Below are 8 point defects in crystals that contain silver with their density of states near the Fermi level and maximum shift of a host atom. The values were calculated with PBE, using VASP 6.6.1.

| crystal | crystal structure | defect | DOS within 0.4 eV of the Fermi level (states/eV per atom) | max. shift of a host atom (Å) |
|---|---|---|---|---|
| Ag2F | CdI2 type | F interstitial, cell of 28 atoms | 0.12 | 0.259 |
| AgSnSe2 | R-3m | B interstitial, cell of 29 atoms | 0.26 | 0.926 |
| Li2AgSn | F-43m | Li vacancy (next to 4 Ag and 4 Li), cell of 31 atoms | 0.29 | 0.252 |
| Al3NiAg2 | P4/mmm | Ag-on-Ni antisite, cell of 24 atoms | 0.30 | 0.114 |
| Ag3Sb | Pmm2 | Ag vacancy (site 1 of 3), cell of 31 atoms | 0.32 | 0.217 |
| HfGa2Ag | P4/mmm | Hf-on-Ag antisite, cell of 32 atoms | 0.39 | 0.116 |
| AgSe | zinc blende | Se-on-Ag antisite, cell of 32 atoms | 0.78 | 0.065 |
| Ti2Ag | I4/mmm | Ag-on-Ti antisite, cell of 27 atoms | 0.85 | 0.049 |

The Ag-on-Ti antisite in Ti2Ag has the highest density of states near the Fermi level in the table (0.85 states/eV per atom). The lowest density of states near the Fermi level belongs to the F interstitial in Ag2F (0.12 states/eV per atom). In most cases, the crystal with the larger maximum shift of a host atom has the lower density of states near the Fermi level. An exception is the B interstitial in AgSnSe2: its maximum shift of a host atom is larger than that of the F interstitial in Ag2F (0.926 Å against 0.259 Å), yet its density of states near the Fermi level is higher (0.26 states/eV per atom against 0.12 states/eV per atom).